**Band gaps for crystals that contain gallium**

The following band gaps of 9 crystals that contain gallium come from calculations I ran in Quantum ESPRESSO with PBEsol+D3(BJ). Before these calculations, I relaxed all structures with PBEsol. The mean atomic mass column comes from the formula alone, not from the calculations.

```json
[
  {"crystal": "AlGa2P3 (I-4m2)", "band gap (eV)": 1.471, "mean atomic mass (u)": 43.2},
  {"crystal": "GaInAs2 (Cm)", "band gap (eV)": 0.000, "mean atomic mass (u)": 83.6},
  {"crystal": "GaInSbAs (P3m1)", "band gap (eV)": 0.000, "mean atomic mass (u)": 95.3},
  {"crystal": "Ga3InO6 (Cm)", "band gap (eV)": 1.672, "mean atomic mass (u)": 42.0},
  {"crystal": "GaInSbP (P3m1)", "band gap (eV)": 0.000, "mean atomic mass (u)": 84.3},
  {"crystal": "AlGaInP3 (Cm)", "band gap (eV)": 1.421, "mean atomic mass (u)": 50.7},
  {"crystal": "AlGa2InSe6 (Cm)", "band gap (eV)": 0.461, "mean atomic mass (u)": 75.5},
  {"crystal": "Ga6As5P (P3m1)", "band gap (eV)": 0.582, "mean atomic mass (u)": 68.7},
  {"crystal": "Al2GaIn3P6 (P3m1)", "band gap (eV)": 0.808, "mean atomic mass (u)": 54.5}
]
```

Where the band gap is larger, the mean atomic mass tends to be lower. Taking only the 3 crystals that contain arsenic, the mean band gap is 0.194 eV, compared with 0.972 eV for all other entries.